Computed maximum zone-centre phonon frequency without LO shift and Young's modulus in crystals that contain arsenic

This table summarizes calculated values of maximum zone-centre phonon frequency without LO shift and Young's modulus for 11 crystals that contain arsenic. Each value comes from PET-OMat-S, as implemented in UPET. A calculation of this type cannot tell us whether each crystal is possible to make. Some of those listed have only been described on paper.

| crystal | structure | max. phonon at Γ, no LO shift (cm⁻¹) | Young's modulus (GPa) |
|---|---|---|---|
| InAs | NiAs type | 131.9 | 29 |
| Bi3As | Cm | 148.9 | 39 |
| Na5Cd2As3 | I4/mmm | 204.2 | 46 |
| NaLi2As | Heusler | 317.5 | 58 |
| RbFeNiAs2 | I-4m2 | 294.1 | 59 |
| Al3SbAsP | Imm2 | 391.6 | 90 |
| Ga4SbAs2P | Pm | 321.4 | 90 |
| AlGa5As6 | Pm | 348.7 | 96 |
| AlGa2As3 | Cm | 359.5 | 98 |
| Al4GaAs5 | R3m | 374.9 | 99 |
| B4As2PN | P-42m | 832.2 | 331 |

In most cases, a crystal with a higher Young's modulus than another also has a higher maximum zone-centre phonon frequency without LO shift. An example of an exception is provided by AlGa2As3 and Al3SbAsP. The Young's modulus is higher for AlGa2As3 (98 GPa) than for Al3SbAsP (90 GPa), but the maximum zone-centre phonon frequency without LO shift is lower for AlGa2As3, at 359.5 cm⁻¹ against 391.6 cm⁻¹. Of all entries, B4As2PN shows the highest Young's modulus and InAs the lowest.